## A table of minimum optical phonon frequency, maximum zone-centre phonon frequency without LO shift and density for crystals of space group P4/mmm

We begin with a table of 11 crystals of space group P4/mmm. It shows the minimum optical phonon frequency, maximum zone-centre phonon frequency without LO shift and density of each crystal, calculated in Quantum ESPRESSO 7.5 with PBE.

| crystal | min. optical phonon at Γ (cm⁻¹) | max. phonon at Γ, no LO shift (cm⁻¹) | density (g/cm³) |
|---|---|---|---|
| HfTiC2 | 217.34 | 638 | 9.04 |
| CoPt | 151.26 | 209 | 15.64 |
| TiTaRu2 | 117.88 | 264 | 11.73 |
| Co2NiIr | 116.23 | 245 | 12.78 |
| TaNbRu2 | 103.54 | 199 | 12.28 |
| NaAuCl2 | 43.41 | 213 | 5.42 |
| RbPbIBr2 | -37.45 | 86 | 4.21 |
| SrCaHf2O6 | -136.74 | 798 | 6.84 |
| CsPbIF2 | -144.04 | 109 | 5.00 |
| BaSrTeO | -158.05 | 183 | 4.78 |
| CaHfAl2O6 | -206.04 | 811 | 6.12 |

Broadly speaking, the density increases with the minimum optical phonon frequency in this set, so that a higher minimum optical phonon frequency generally means a higher density. The trend does not hold for RbPbIBr2 and CaHfAl2O6. Although the minimum optical phonon frequency of RbPbIBr2 is higher (-37.45 cm⁻¹ compared with -206.04 cm⁻¹), its density of 4.21 g/cm³ is lower than the 6.12 g/cm³ of CaHfAl2O6. If we separate the 3 crystals that contain oxygen from the rest, we find an average density of 5.91 g/cm³ for this group and 9.51 g/cm³ for the remaining crystals.

Beginners should take care when reading the phonon frequencies in this table. A negative entry does not describe an ordinary vibration but stands for an imaginary frequency, which means that the structure is not stable in the form given.